Formation energy and mean nearest-neighbour distance for a set of crystals of space group I4/mmm

The following values of formation energy and mean nearest-neighbour distance were calculated for 9 crystals of space group I4/mmm with MACE-MPA-0, using MACE.

```
crystal   formation energy (eV/atom)  mean nearest-neighbour distance (Å)
SrFePbBi                       -0.04                                3.036
Ba3Tl2O6                       -1.87                                2.336
Sc3Ga2N5                       -1.16                                2.083
ScCu2PS2                       -0.51                                2.417
BaCu2Se2                       -0.86                                2.714
Ge4SnSe5                       -0.25                                2.763
Hf2Pd                          -0.53                                2.891
Ta2S5                          -0.51                                2.330
Zr3HfO8                        -3.50                                2.213
```

- Crystals with a higher formation energy tend to have a larger mean nearest-neighbour distance.
- The tendency does not hold for Ta2S5 and BaCu2Se2. The formation energy of Ta2S5 is higher, -0.51 eV/atom against -0.86 eV/atom, but its mean nearest-neighbour distance, 2.330 Å, is smaller than that of BaCu2Se2, 2.714 Å.
- Of the crystals listed, SrFePbBi has the highest formation energy (-0.04 eV/atom) and Zr3HfO8 the lowest formation energy (-3.50 eV/atom).